**The mean nearest-neighbour distance and density of states near the Fermi level of crystals that contain tungsten as calculated**

The mean nearest-neighbour distance and density of states near the Fermi level shown in the table for 7 crystals that contain tungsten are not measured but computed, using r2SCAN as implemented in VASP. The column for mean atomic mass stands apart from the rest, because it is determined by the formula rather than obtained from the calculations.

| crystal | structure | mean nearest-neighbour distance (Å) | DOS within 0.2 eV of the Fermi level (states/eV per atom) | mean atomic mass (u) |
|---|---|---|---|---|
| W6Mo | Fmmm | 2.7307 | 0.43 | 171.3 |
| Ta2WMo3 | Amm2 | 2.7230 | 0.48 | 138.9 |
| TiWCN | P2/m | 2.1190 | 0.50 | 64.4 |
| V3W2MoSi3 | I4mm | 2.6093 | 0.52 | 77.9 |
| WAs2 | I4/mcm | 2.5566 | 0.56 | 111.2 |
| W2Mo3N5 | P-6m2 | 2.1684 | 0.58 | 72.6 |
| TaWSi | Ima2 | 2.5561 | 0.64 | 131.0 |

A general trend links the two properties, in that a larger mean nearest-neighbour distance usually comes with a higher mean atomic mass. A counterexample is provided by V3W2MoSi3, whose mean nearest-neighbour distance of 2.6093 Å is larger than the 2.5561 Å of TaWSi, while its mean atomic mass (77.9 u) is nevertheless lower than the 131.0 u of TaWSi. The two ends of the table in mean nearest-neighbour distance are W6Mo, with 2.7307 Å, and TiWCN, with 2.1190 Å, the former having the largest mean nearest-neighbour distance and the latter the smallest mean nearest-neighbour distance.